# Band gaps of crystals that contain phosphorus, a worked exercise

The band gaps of 9 crystals that contain phosphorus appear in the table that follows. They come from calculations with HSE03, carried out in VASP 6.6.1. It should be borne in mind that the atomic positions and cell shapes come from a prior relaxation with PBEsol. The mean atomic mass column is obtained from the formula alone, not from the computed results.

```
crystal	band gap (eV)	mean atomic mass (u)
In3SbAsP (P3m1)	0.0	95.4
In3As2P (P3m1)	0.5	87.5
Ga2SbP (P3m1)	0.0	73.0
AlGaSbP (P3m1)	0.0	62.4
AlIn2P3 (Cc)	2.1	58.3
AlGa3As2P2 (Cm)	1.8	56.0
Al3Ga2InP6 (P31m)	2.1	43.4
ZnP2 (I4_122)	1.5	42.4
Al4GaP5 (R3m)	2.0	33.3
```

- Splitting the table, the mean band gap is 0.0 eV for the 3 crystals that contain antimony and 1.7 eV for the remaining ones.
- As a general tendency, where the mean atomic mass is higher, the band gap is smaller.
- Compare AlIn2P3 with ZnP2. The mean atomic mass of AlIn2P3 is higher (58.3 u against 42.4 u), while its band gap is larger (2.1 eV against 1.5 eV).
- A further case runs against the trend. For In3As2P the mean atomic mass is 87.5 u and for AlGaSbP it is 62.4 u, so In3As2P has the higher mean atomic mass. Even so, the band gap of In3As2P, 0.5 eV, is larger than the 0.0 eV of AlGaSbP.